# Table of maximum zone-centre phonon frequency without LO shift and density: crystals of space group P-6m2

For 8 crystals of space group P-6m2 we calculated the maximum zone-centre phonon frequency without LO shift and density with PET-OMAD-S+D3(BJ) in UPET. The values are set out in the following table. Unlike the other columns, the mean atomic mass is fixed by the formula and not calculated.

| crystal | mean atomic mass (u) | max. phonon at Γ, no LO shift (cm⁻¹) | density (g/cm³) |
|---|---|---|---|
| AlB5P6 | 22.24 | 961.06 | 2.25 |
| AlGa3B4P4N4 | 28.71 | 978.94 | 3.42 |
| Zn2BrCl3 | 52.84 | 310.56 | 3.70 |
| Sc5AlN6 | 27.98 | 774.85 | 3.76 |
| Cd2BrCl3 | 68.51 | 311.08 | 3.91 |
| GaBAsN | 42.37 | 914.38 | 4.59 |
| NaVSeS | 46.24 | 447.30 | 4.69 |
| WMoS4 | 68.01 | 467.96 | 6.89 |

Of the crystals listed, AlGa3B4P4N4 has the highest maximum zone-centre phonon frequency without LO shift (978.94 cm⁻¹) and Zn2BrCl3 the lowest (310.56 cm⁻¹). There is a general tendency for the mean atomic mass to be lower where the maximum zone-centre phonon frequency without LO shift is higher. This does not hold for every pair. AlGa3B4P4N4 has the higher maximum zone-centre phonon frequency without LO shift (978.94 cm⁻¹ against 961.06 cm⁻¹ for AlB5P6), yet its mean atomic mass is higher: 28.71 u against 22.24 u.